For 9 films with (110) faces, the maximum atomic spin moment, density of states near the Fermi level and work function were calculated with PBEsol in VASP. The results are given in the following table. Structural relaxation was carried out in advance with PBE, not with the method used for the values reported here.

| crystal | crystal structure | film | max. spin moment of an atom (μB) | DOS within 0.2 eV of the Fermi level (states/eV per atom) | work function (eV) |
|---|---|---|---|---|---|
| CrAu4(110) | I4/m | 13.8 Å | 3.7 | 0.48 | 5.03 |
| BeCo(110) | CsCl type | 11.0 Å | 0.9 | 1.05 | 5.03 |
| Fe3C2(110) | I4/mmm | 8.0 Å | 2.2 | 0.72 | 4.99 |
| FeCo(110) | CsCl type | 8.0 Å | 2.9 | 0.72 | 4.94 |
| Fe3Co2(110) | – | 10 Å, Co at the surface | 2.5 | 0.96 | 4.86 |
| AlFe3(110) | – | 8 Å, Fe at the surface | 2.5 | 1.02 | 4.81 |
| Fe3Si(110) | Fm-3m | 4.0 Å | 2.7 | 1.09 | 4.75 |
| Nb3Fe2(110) | – | 12 Å, Fe at the surface | 2.5 | 1.46 | 4.11 |
| TiNb(110) | – | 9 Å, Ti at the surface | 0.5 | 1.81 | 4.07 |

The data indicate that density of states near the Fermi level and work function tend to move in opposite directions. A higher density of states near the Fermi level is mostly accompanied by a smaller work function. This does not hold for BeCo(110) and FeCo(110). The density of states near the Fermi level is 1.05 states/eV per atom for BeCo(110) and 0.72 states/eV per atom for FeCo(110), whereas the work function is 5.03 eV for BeCo(110) and 4.94 eV for FeCo(110), so that the work function of BeCo(110) is larger.